Calculated mean nearest-neighbour distances of crystals that contain zirconium

Calculations with rigid-ion Morse in LAMMPS 22 Jul 2025 gave the mean nearest-neighbour distances of the 17 crystals that contain zirconium in this table. The formula alone fixes the mean atomic mass, so it is not a result of the calculations.

| crystal | mean atomic mass (u) | mean nearest-neighbour distance (Å) |
|---|---|---|
| BaSrZrSnO6 (Pmm2) | 53.09 | 2.22 |
| Sr3Zr2SnO9 (Cmmm) | 47.20 | 2.22 |
| Ba2Zr7O16 (R-3) | 46.77 | 2.15 |
| BaCaZr2O6 (Cmmm) | 45.59 | 2.21 |
| Sr3Zr2TiO9 (Cmmm) | 42.48 | 2.17 |
| Ca2ZrSnO6 (I4/m) | 38.61 | 2.13 |
| MgZr4ZnO10 (Amm2) | 38.41 | 2.03 |
| ZrGe3O8 (P2/m) | 36.43 | 1.89 |
| CaZrO3 (Cmcm) | 35.86 | 2.16 |
| ZrTiSiSnO8 (I-4m2) | 34.49 | 1.80 |
| ZrTiO4 (Cm) | 33.85 | 1.93 |
| ZrSiGe2O8 (Cmm2) | 32.71 | 1.86 |
| ZrSiGe2O8 (Imm2) | 32.71 | 1.88 |
| ZrTi2GeO8 (Cm) | 32.30 | 1.89 |
| ZrTi3O8 (Cmmm) | 30.23 | 1.97 |
| CaZrAl2O6 (P4/mmm) | 28.13 | 1.97 |
| ZrSi2O6 (C222) | 27.04 | 1.65 |

Crystals with a higher mean atomic mass mostly have a larger mean nearest-neighbour distance. Compare ZrTiSiSnO8 and CaZrAl2O6: ZrTiSiSnO8 has the higher mean atomic mass (34.49 u, 28.13 u), but the smaller mean nearest-neighbour distance (1.80 Å, 1.97 Å).

These results say nothing about whether each crystal can be made. Some exist only on paper.